The unnamed code was used to calculate the surface energy and band gap of 9 films with (11-20) faces with PBEsol, and the results were entered in the table.

| crystal | crystal structure | film | surface energy (J/m²) | band gap (eV) |
|---|---|---|---|---|
| CdHClO(11-20) | P6_3mc | 9.1 Å | 0.418 | 2.917 |
| Mg4Se3S(11-20) | P-6m2 | 6.7 Å | 0.466 | 2.338 |
| Sc3InN4(11-20) | R-3m | 6.4 Å | 2.359 | 0.959 |
| MgBe2As2(11-20) | P-3m1 | 11.3 Å | 0.814 | 0.764 |
| TiB2(11-20) | P6/mmm | 10.6 Å | 4.455 | 0.000 |
| In2Ni2Au(11-20) | P3m1 | 6.4 Å | 1.189 | 0.000 |
| Fe3Ge2(11-20) | P-6m2 | 3.9 Å | 1.677 | 0.000 |
| ZrNbN2(11-20) | P-6m2 | 9.1 Å | 2.685 | 0.000 |
| Re3N(11-20) | P-6m2 | 8.4 Å | 4.063 | 0.000 |

Of the crystals listed, TiB2(11-20) had the highest surface energy, 4.455 J/m², and CdHClO(11-20) had the lowest surface energy, 0.418 J/m². The table showed a tendency for crystals of larger band gap to have a lower surface energy. An exception was Sc3InN4(11-20): its band gap of 0.959 eV was larger than the 0.000 eV of In2Ni2Au(11-20), yet its surface energy, 2.359 J/m², was higher than that of In2Ni2Au(11-20), 1.189 J/m². Averaged over the 3 crystals that contain nitrogen, the surface energy was 3.036 J/m², and over the rest 1.503 J/m².